The table below covers 9 crystals that contain selenium. Its columns give the transverse speed of sound, longitudinal speed of sound and elastic constant C13. None of these values was measured. They come from Stillinger-Weber calculations in LAMMPS.

```
crystal	structure	transverse speed of sound (km/s)	longitudinal speed of sound (km/s)	C13 (GPa)
Hg2SeS	P-4m2	1.6	3.311	49
Zn2CdTe2Se	I-4m2	2.0	3.928	46
Hg5TeSeS3	R3m	1.5	3.221	43
Zn3Cd5SeS7	R3m	2.9	5.110	42
Zn2Cd3Se2S3	R3m	2.8	4.862	38
Cd2SeS	I-42d	2.6	4.448	37
HgSe	wurtzite	1.5	3.050	36
ZnCd5Se4S2	P3m1	2.5	4.369	32
CdHg2Te2Se	P3m1	1.5	3.048	31
```

In this table, the elastic constant C13 and the longitudinal speed of sound show no clear relation. Hg2SeS has the highest elastic constant C13 in the table, at 49 GPa. CdHg2Te2Se has the lowest elastic constant C13, at 31 GPa.